### Electron affinity, ionisation energy and band gap of films with (11-20) faces

Quantum ESPRESSO calculations with PBEsol gave the electron affinity, ionisation energy and band gap of the 14 films with (11-20) faces in the table. The calculations use structures relaxed previously with PBE.

| crystal | crystal structure | film | electron affinity (eV) | ionisation energy (eV) | band gap (eV) |
|---|---|---|---|---|---|
| AlBN2(11-20) | R3m | 8.6 Å | 2.68 | 5.107 | 2.43 |
| Y2O3(11-20) | P-3m1 | 7.3 Å | 1.64 | 4.429 | 2.79 |
| BeTe(11-20) | wurtzite | 16.0 Å | 3.13 | 5.245 | 2.11 |
| Sr4N2ClF(11-20) | – | 8 Å, Cl at the surface | 1.78 | 2.552 | 0.77 |
| Al2AsP(11-20) | R3m | 13.9 Å | 4.62 | 5.466 | 0.85 |
| SnPbTeSe(11-20) | R3m | 6.7 Å | 4.08 | 4.553 | 0.47 |
| PbSb2O6(11-20) | P-31m | 10.8 Å | 4.95 | 7.250 | 2.30 |
| Li3LaSeC(11-20) | P3m1 | 8.1 Å | 2.15 | 3.282 | 1.13 |
| ScInN2(11-20) | R-3m | 9.9 Å | 3.94 | 4.326 | 0.38 |
| Li2ZnCdP2(11-20) | R3m | 6.3 Å | 3.54 | 4.393 | 0.86 |
| BaPbSeS(11-20) | R3m | 9.0 Å | 2.24 | 4.173 | 1.93 |
| Mg5Se2S3(11-20) | R3m | 8.2 Å | 3.38 | 6.318 | 2.94 |
| ZnHg4S5(11-20) | R3m | 8.3 Å | 4.87 | 5.741 | 0.88 |
| MgZnO2(11-20) | R3m | 8.2 Å | 3.81 | 5.600 | 1.79 |

Crystals with a larger electron affinity tend to have a higher ionisation energy. An exception: SnPbTeSe(11-20) has a larger electron affinity than Mg5Se2S3(11-20) (4.08 eV against 3.38 eV), yet its ionisation energy is lower (4.553 eV against 6.318 eV). The electron affinity ranges from 1.64 eV for Y2O3(11-20) to 4.95 eV for PbSb2O6(11-20).